This table holds calculated values for 17 point defects in crystals that contain vanadium. It gives their maximum atomic spin moment and distance to the site's neighbours. PBE in Quantum ESPRESSO 7.5 was used.

| crystal | crystal structure | defect | max. spin moment of an atom (μB) | mean distance to neighbours (Å) |
|---|---|---|---|---|
| VInC2 | P3m1 | 25% N | 0.51 | 1.88 |
| VCrO4 | Cmcm | 25% Hf | 2.10 | 1.95 |
| VO2 | rutile | 12.5% Cr | 0.78 | 1.95 |
| Cs2SrV4O12 | P4/mmm | 8.33% F | 0.26 | 1.96 |
| TiVO3 | R3c | Hf-doped, cell of 40 atoms | 1.51 | 2.10 |
| ZrTi2VC4 | Pmmm | Mn-doped, cell of 32 atoms | 2.15 | 2.14 |
| Zr2VN3 | P-3m1 | 25% Ti | 0.02 | 2.15 |
| VCrO3 | R32 | Pt-doped, cell of 40 atoms | 2.22 | 2.16 |
| TaNbVN3 | P3m1 | 16.7% O | 0.46 | 2.24 |
| V6Ni16Si7 | Fm-3m | Ge-doped, cell of 29 atoms | 0.96 | 2.29 |
| ScV2BrN2 | P-6m2 | Se-doped, cell of 24 atoms | 0.41 | 2.33 |
| NaV2O4 | P2/m | Li-doped, cell of 28 atoms | 1.14 | 2.39 |
| ZrVCN | P3m1 | 11.1% P | 0.01 | 2.40 |
| VCo2Sn | Heusler | Ta-doped, cell of 32 atoms | 1.13 | 2.61 |
| VSe2 | – | 12.5% Br, sheet | 1.04 | 2.63 |
| V3Si | Pm-3n | 12.5% As | 0.00 | 2.66 |
| VTl2CS | P-6m2 | 12.5% Pb | 0.98 | 2.75 |

The largest value of the distance to the site's neighbours is 2.75 Å, for VTl2CS with 12.5% Pb. The smallest is 1.88 Å, for VInC2 with 25% N. The distance to the site's neighbours varies without a clear pattern as the maximum atomic spin moment changes.